**Minimum direct gaps of crystals of space group P4mm**

For this table I ran Quantum ESPRESSO 7.5 with rSCAN on 8 crystals of space group P4mm and took their minimum direct gaps from the output. Before these calculations I had relaxed the crystal structures with r2SCAN. The mean atomic mass I list is simply worked out from the formula of each crystal.

| crystal | mean atomic mass (u) | minimum direct gap (eV) |
|---|---|---|
| MgTiO3 | 24 | 3.812 |
| Ba2HfTiO6 | 60 | 2.970 |
| NaNbO3 | 33 | 3.070 |
| RbNbO3 | 45 | 3.103 |
| CsNbO3 | 55 | 2.959 |
| KNbO3 | 36 | 2.903 |
| LiNbO3 | 30 | 3.144 |
| CaTiO3 | 27 | 3.448 |

There is a loose tendency for crystals with a higher mean atomic mass to have a smaller minimum direct gap. One case that goes against this is Ba2HfTiO6 and KNbO3: Ba2HfTiO6 has the higher mean atomic mass of the two (60 u against 36 u), yet its minimum direct gap of 2.970 eV is larger than the 2.903 eV of KNbO3. If I take only the 5 crystals that contain niobium, the minimum direct gap averages 3.036 eV. The others average 3.410 eV.